# Crystals of four elements compared by net spin moment per atom, density of states near the Fermi level and degree of spin polarisation near the Fermi level

Below are the net spin moment per atom, density of states near the Fermi level and degree of spin polarisation near the Fermi level of 9 crystals of four elements. Each value comes from an r2SCAN calculation carried out in the unnamed code. Before these calculations, the structures were relaxed with PBEsol, which is not the method used for the values themselves.

| crystal | net moment per atom (μB) | DOS within 0.2 eV of the Fermi level (states/eV per atom) | degree of spin polarisation (%) |
|---|---|---|---|
| Sc2AlFeO6 (Fm-3m) | 0.10 | 0.34 | 99 |
| MgZnCuO3 (P3m1) | 0.17 | 0.41 | 92 |
| PrBi2IO4 (P4/mmm) | 0.25 | 0.12 | 84 |
| BaCaRu2O6 (Pm) | 0.41 | 0.24 | 71 |
| Fe3CoNiPd (Cm) | 1.87 | 0.75 | 66 |
| AlCoNiCu (I-4m2) | 0.45 | 0.79 | 57 |
| AlCoCuIr (I-4m2) | 0.55 | 0.60 | 38 |
| Y2Mn2AlSb (Amm2) | 1.18 | 0.51 | 29 |
| Mn2GaCo4Pb (R-3m) | 1.23 | 0.56 | 6 |

The largest net spin moment per atom belongs to Fe3CoNiPd (1.87 μB) and the smallest to Sc2AlFeO6 (0.10 μB). On the whole, the net spin moment per atom is smaller where the degree of spin polarisation near the Fermi level is higher, although the rule is not strict.

One exception is Fe3CoNiPd, which has a higher degree of spin polarisation near the Fermi level than AlCoCuIr (66 % against 38 %) but a larger net spin moment per atom (1.87 μB against 0.55 μB). The mean net spin moment per atom is 0.23 μB for the 4 crystals that contain oxygen and 1.06 μB for those that do not.